### Screening crystals that contain gallium by mean nearest-neighbour distance, elastic constant C33 and elastic constant C12

Here we give the mean nearest-neighbour distance, elastic constant C33 and elastic constant C12 for 7 crystals that contain gallium. These are calculated values, obtained with SevenNet-l3i5 in SevenNet 0.13.0. Unlike the other columns, the mean atomic mass comes from the formula alone, not from the calculations.

```
crystal,mean nearest-neighbour distance (Å),C33 (GPa),mean atomic mass (u),C12 (GPa)
Sc3GaO6 (R-3),2.049,198.28,30,130.76
GaCdSbSe (R3m),2.601,70.10,96,27.04
GaHgSbTe (R3m),2.721,54.71,130,24.16
ZnGaInTe4 (I-4),2.707,38.04,109,23.66
GaFe2Ag4Si (R-3m),2.745,151.70,80,105.22
ScTiGa2O6 (R3),1.968,219.97,33,161.99
AlGaIn2O4 (P-3m1),2.070,420.84,49,83.98
```

Of all the crystals in the table, ScTiGa2O6 has the highest elastic constant C12 (161.99 GPa) and ZnGaInTe4 has the lowest elastic constant C12 (23.66 GPa). Crystals with a higher elastic constant C12 tend to have a lower mean atomic mass, though not without exceptions. The rule does not hold for every pair. Although GaHgSbTe has the higher elastic constant C12 (24.16 GPa, compared with 23.66 GPa for ZnGaInTe4), its mean atomic mass of 130 u is higher than the 109 u of ZnGaInTe4.